The table covers 8 crystals of space group P-3m1 that contain bismuth. Its columns give the band gap and lattice parameter a, as calculated with rev-vdW-DF2 in CP2K 2026.2. The mean atomic mass is not a calculated result. It follows from the chemical formula.

```
crystal    band gap (eV)  mean atomic mass (u)  a (Å)
GaBiI                0.0                   135  4.399
BaMg2Bi2             0.3                   121  4.971
PbBi4Te7             0.2                   161  4.506
Sr2Bi2Se5            0.6                   110  4.328
Cd2Bi2Se5            0.2                   115  4.162
Pb2Bi2Se5            0.3                   136  4.305
Ca2Bi2Se5            0.8                    99  4.216
BiTe                 0.0                   168  4.509
```

The table shows a tendency. The larger the band gap, the lower the mean atomic mass, in most cases. Compare PbBi4Te7 and GaBiI. The band gap is 0.2 eV for PbBi4Te7 and 0.0 eV for GaBiI. The mean atomic mass is 161 u for PbBi4Te7 and 135 u for GaBiI. So PbBi4Te7 has the larger band gap but the higher mean atomic mass. Pb2Bi2Se5 is another exception. Its band gap of 0.3 eV is larger than that of Cd2Bi2Se5 (0.2 eV), yet its mean atomic mass of 136 u is higher than the 115 u of Cd2Bi2Se5.